# Magnesium-doped crystals that contain sulfur: distance to the site's neighbours, gap between filled and empty levels and change in volume per atom

The table lists the distance to the site's neighbours, gap between filled and empty levels and change in volume per atom of 9 magnesium-doped crystals that contain sulfur, calculated with PBEsol in the unnamed plane-wave code.

```
crystal      crystal structure                      defect  mean distance to neighbours (Å)  gap between filled and empty levels (eV)  change in volume (%)
CdAg2SnSeS3                 Cm  Mg-doped, cell of 32 atoms                           2.4966                                       0.0                 0.751
ZnS                zinc blende  Mg-doped, cell of 32 atoms                           2.4176                                       2.1                 1.032
PbS                  rock salt  Mg-doped, cell of 32 atoms                           2.7482                                       0.2                -1.785
Cd5HgSe5S                   R3  Mg-doped, cell of 24 atoms                           2.5572                                       0.4                -0.625
CdS                   wurtzite  Mg-doped, cell of 36 atoms                           2.4558                                       1.2                -0.495
Zn2Cd2SeS3                 R3m  Mg-doped, cell of 48 atoms                           2.4262                                       0.5                -0.406
Zn5Cd5Te8S2                 Cm  Mg-doped, cell of 40 atoms                           2.7617                                       0.3                 0.918
Zn2SeS                     R3m  Mg-doped, cell of 28 atoms                           2.4800                                       1.5                 1.177
Cu2BiSbS4               Pmn2_1  Mg-doped, cell of 32 atoms                           2.4952                                       0.0                -0.645
```

A larger distance to the site's neighbours mostly goes with a smaller gap between filled and empty levels in this table. The tendency does not hold for Mg-doped Zn5Cd5Te8S2 and Mg-doped CdAg2SnSeS3: Mg-doped Zn5Cd5Te8S2 has the larger distance to the site's neighbours, 2.7617 Å against 2.4966 Å, but a larger gap between filled and empty levels, 0.3 eV against 0.0 eV.

Splitting the table, the 4 crystals that contain zinc give a mean gap between filled and empty levels of 1.1 eV and the remaining ones 0.4 eV. Take Mg-doped ZnS (distance to the site's neighbours 2.4176 Å, gap between filled and empty levels 2.1 eV) and Mg-doped Zn2Cd2SeS3 (distance to the site's neighbours 2.4262 Å, gap between filled and empty levels 0.5 eV): nearly the same distance to the site's neighbours, but clearly different gap between filled and empty levels.